**Data for crystals of space group Ima2 that contain antimony: calculated volume per atom and lattice parameter c**

This table collects calculated volume per atom and lattice parameter c for 10 crystals of space group Ima2 that contain antimony. The method throughout is PBEsol, and the program is VASP 6.6.1.

```
crystal     volume per atom (Å³)   c (Å)
InAlSb2                   31.851  12.679
GaInSb2                   31.570  12.626
GaAlSb2                   28.953  12.283
GaInSbAs                  28.403  12.268
AlInSbAs                  28.539  12.233
Al2SbAs                   26.024  11.851
Al3InSbAs3                25.655  11.803
Al2SbP                    24.596  11.626
Al3GaSbAs3                24.390  11.606
Al3BSbAs3                 21.791  11.184
```

As a rule, crystals with a larger volume per atom also have a larger lattice parameter c, though the tendency is not strict. One exception is AlInSbAs. Its volume per atom is larger than that of GaInSbAs (28.539 Å³ against 28.403 Å³), yet its lattice parameter c is smaller (12.233 Å against 12.268 Å). Of the crystals listed, InAlSb2 has the largest lattice parameter c, at 12.679 Å, and Al3BSbAs3 has the smallest lattice parameter c, at 11.184 Å. The 5 crystals that contain indium have a mean lattice parameter c of 12.322 Å. For the others the mean is 11.710 Å.